Crystals of space group P3m1 compared by density and mean nearest-neighbour distance

This table gives the density and mean nearest-neighbour distance of 15 crystals of space group P3m1. The figures were calculated, using PBE within GPAW. Bear in mind that the mean atomic mass is a property of the formula alone and not an output of the calculations.

```
crystal       mean atomic mass (u)  density (g/cm³)  mean nearest-neighbour distance (Å)
TaWC2                        97.20            11.96                                 2.04
AuPdSiSb                    113.31             9.36                                 2.64
Ge3Sn2Pb4C3                 110.01             7.60                                 2.53
AuBiTe2                     165.29             7.32                                 2.86
ZnCdHg4Te4S2                129.56             6.72                                 2.70
TaSi2C3                      45.53             6.42                                 1.95
Al2GaBi3                    125.10             6.24                                 2.78
Ge2SnPb                     117.79             6.24                                 2.72
Si3Ge2PbC2                   57.59             5.74                                 2.21
Ge7Pb                        89.45             5.70                                 2.53
Cu2AsCl                      59.37             5.11                                 2.31
Si3GeSn2C4                   44.23             4.94                                 2.04
Ga3SbAsP                     72.80             4.84                                 2.49
NaBiSe2                      97.48             4.71                                 2.76
MgCdSeS                      61.94             3.92                                 2.55
```

For the mean nearest-neighbour distance, the extremes are AuBiTe2 (2.86 Å) and TaSi2C3 (1.95 Å), the former being the largest and the latter the smallest. The mean atomic mass and the mean nearest-neighbour distance tend to rise together: a higher mean atomic mass mostly goes with a larger mean nearest-neighbour distance. The trend does not hold for TaWC2 and MgCdSeS. Although the mean atomic mass of TaWC2 is higher (97.20 u against 61.94 u), its mean nearest-neighbour distance of 2.04 Å is smaller than the 2.55 Å of MgCdSeS. The mean atomic mass hardly separates TaWC2 (97.20 u) from NaBiSe2 (97.48 u). The mean nearest-neighbour distance, by contrast, does: 2.04 Å against 2.76 Å. Densities from PBE are usually slightly too low, because the volumes it gives are slightly larger than measured.